# Properties of films that contain nickel: density of states near the Fermi level and work function

The following entries cover 13 films that contain nickel. Their density of states near the Fermi level and work function are calculated values, obtained with PBE in Quantum ESPRESSO. The crystal structures had previously been relaxed with PBEsol.

| crystal | crystal structure | film | DOS within 0.2 eV of the Fermi level (states/eV per atom) | work function (eV) |
|---|---|---|---|---|
| CoNiRu2(110) | Pmmm | 6.3 Å | 1.26 | 5.0 |
| NiMo(101) | P4/mmm | 12.8 Å | 1.00 | 4.8 |
| TlNi2SeS(101) | – | 7 Å, Se at the surface | 0.98 | 4.3 |
| Zr2NiPt(001) | – | 8 Å, Ni at the surface | 0.96 | 3.8 |
| TlNi2S2(101) | – | 7 Å, S at the surface | 0.92 | 4.8 |
| Ni2TeS(11-20) | – | 8 Å, S at the surface | 0.69 | 5.1 |
| NiAs(11-20) | – | 7 Å, Ni at the surface | 0.60 | 4.9 |
| Al3Ni2(10-11) | R-3m | 9.5 Å | 0.58 | 4.3 |
| NiPtGe2(010) | P2_1/m | 5.4 Å | 0.54 | 4.6 |
| Ni3Te4Cl2(10-10) | – | 10 Å, Cl at the surface | 0.53 | 5.5 |
| ZnNiTe2(10-10) | P-3m1 | 7.3 Å | 0.48 | 4.7 |
| NiSi(001) | – | 11 Å, Ni at the surface | 0.39 | 4.4 |
| CoNiSi4(101) | P4/mmm | 9.2 Å | 0.22 | 5.0 |

At one end of the range stands Ni3Te4Cl2(10-10), with a work function of 5.5 eV. At the other stands Zr2NiPt(001), with 3.8 eV. No consistent connection between the work function and the density of states near the Fermi level can be seen among these crystals. Among the entries, 3 crystals contain tellurium. Their mean work function is 5.1 eV, while that of the others is 4.6 eV.